Elemental crystals: density and volume per atom

The table below lists the density and volume per atom of 8 elemental crystals, all calculated with RPBE in VASP.

```
crystal        density (g/cm³)  volume per atom (Å³)
Na (Pm-3n)                0.96                 39.86
Cs (P6_3/mmc)             1.68                131.38
Se (diamond)              3.98                 32.96
Hg (diamond)              7.25                 45.97
Bi (R-3m)                 8.95                 38.77
Lu (P6/mmm)               9.53                 30.50
Ta (diamond)             10.28                 29.24
Pt (I4_1/amd)            18.54                 17.47
```

Cs comes out with the largest volume per atom in the table, 131.38 Å³, whilst Pt has the smallest volume per atom, 17.47 Å³. Broadly speaking, the volume per atom falls as the density rises, though there are some exceptions. Cs and Na are a case where the tendency fails, since Cs has the higher density (1.68 g/cm³ compared with 0.96 g/cm³) but a volume per atom that is larger (131.38 Å³ compared with 39.86 Å³). Because density is the mean atomic mass divided by the volume per atom, the greater density of Cs follows from its heavier atoms (133 u, against 23 u for Na), which outweigh its larger volume per atom.